### Films that contain indium: band gap, electron affinity and ionisation energy

Calculated with rev-vdW-DF2 in VASP 6.6.1, the band gap, electron affinity and ionisation energy of 7 films that contain indium are collected in the table below. All calculations start from structures previously relaxed with PBEsol.

```
crystal,crystal structure,film,band gap (eV),electron affinity (eV),ionisation energy (eV)
InTlTe2(101),I4/mcm,8.1 Å,0.83,4.12,4.954
ScAlInN3(11-20),P3m1,9.4 Å,0.40,4.05,4.447
AlInSbP(11-20),R3m,10.5 Å,0.33,4.53,4.864
In2TeS(100),Pmn2_1,6.3 Å,0.19,4.92,5.107
Sc2InN3(10-10),P-3m1,14.0 Å,0.21,3.76,3.971
ScInN2(010),Pmmn,4.6 Å,1.24,3.11,4.350
ScInSe3(11-20),P6_3/mmc,8.6 Å,0.99,4.40,5.396
```

The ionisation energy and the electron affinity tend to rise together: crystals with a higher ionisation energy mostly show a larger electron affinity. The tendency does not hold for InTlTe2(101) and AlInSbP(11-20). Of the two, InTlTe2(101) has the higher ionisation energy (4.954 eV against 4.864 eV), while its electron affinity is smaller: 4.12 eV against 4.53 eV. The 3 crystals that contain nitrogen have a mean ionisation energy of 4.256 eV, the others one of 5.080 eV. Among these crystals, ScInSe3(11-20) has the highest ionisation energy, at 5.396 eV, while Sc2InN3(10-10) has the lowest, at 3.971 eV.